Table of change in volume per atom and distance to the site's neighbours for zirconium-doped crystals

Below are the change in volume per atom and distance to the site's neighbours of 13 zirconium-doped crystals. They were calculated with r2SCAN. The program was VASP 6.6.1.

```
crystal    crystal structure                      defect  change in volume (%)  mean distance to neighbours (Å)
Hf2CN4                 P-3m1  Zr-doped, cell of 28 atoms                  0.38                            2.117
HfTa2C3               I4/mmm  Zr-doped, cell of 30 atoms                  0.33                            2.288
Hf5N4                   R-3m  Zr-doped, cell of 36 atoms                  0.26                            2.297
Sc2BC2                I4/mmm  Zr-doped, cell of 25 atoms                  0.01                            2.336
YC2                   I4/mmm  Zr-doped, cell of 24 atoms                 -2.52                            2.540
HfTiS4                  Cmmm  Zr-doped, cell of 24 atoms                  0.46                            2.541
TaAs                  I4_1md  Zr-doped, cell of 36 atoms                  0.76                            2.665
ScPtSb          half-Heusler  Zr-doped, cell of 48 atoms                  0.18                            2.724
ThPdSn          half-Heusler  Zr-doped, cell of 24 atoms                 -2.14                            2.804
TiNbAl5Cu             P4/mmm  Zr-doped, cell of 32 atoms                  1.77                            2.917
ScAg               CsCl type  Zr-doped, cell of 32 atoms                  0.14                            2.954
NaCuAs              P6_3/mmc  Zr-doped, cell of 24 atoms                 -5.25                            2.990
HfAl2               P6_3/mmc  Zr-doped, cell of 36 atoms                  0.26                            3.116
```

No crystal in the table has a change in volume per atom above that of Zr-doped TiNbAl5Cu, which is 1.77 %. None has a change in volume per atom below that of Zr-doped NaCuAs, which is -5.25 %. Knowing the distance to the site's neighbours of a crystal here says little about its change in volume per atom. Zr-doped YC2 has a distance to the site's neighbours of 2.540 Å, close to the 2.541 Å of Zr-doped HfTiS4. Its change in volume per atom of -2.52 % is clearly apart from the 0.46 % of Zr-doped HfTiS4.